## Films with (11-20) faces: computed mean nearest-neighbour distance and surface energy

This entry collects mean nearest-neighbour distance and surface energy of 7 films with (11-20) faces, each obtained with PET-OMat-S in UPET 0.3.1.

| crystal | crystal structure | film | mean nearest-neighbour distance (Å) | surface energy (J/m²) |
|---|---|---|---|---|
| GaIn2Sb2As(11-20) | P3m1 | 4.4 Å | 2.65 | 0.33 |
| CdHgS2(11-20) | R3m | 4.1 Å | 2.48 | 0.20 |
| Al2Ga3As3P2(11-20) | R3m | 4.0 Å | 2.37 | 0.53 |
| Ca2N(11-20) | R-3m | 8.9 Å | 2.27 | 0.70 |
| LiNbO2(11-20) | P6_3/mmc | 4.4 Å | 1.95 | 1.88 |
| SiC(11-20) | R-3m | 7.7 Å | 1.69 | 2.53 |
| B3PN2(11-20) | P3m1 | 6.9 Å | 1.59 | 0.57 |

The surface energy of SiC(11-20), 2.53 J/m², is the highest surface energy listed, while that of CdHgS2(11-20), 0.20 J/m², is the lowest surface energy. In general, the surface energy is lower where the mean nearest-neighbour distance is larger. LiNbO2(11-20) and B3PN2(11-20) go against this tendency: LiNbO2(11-20) has the larger mean nearest-neighbour distance (1.95 Å against 1.59 Å), yet its surface energy is higher (1.88 J/m² against 0.57 J/m²).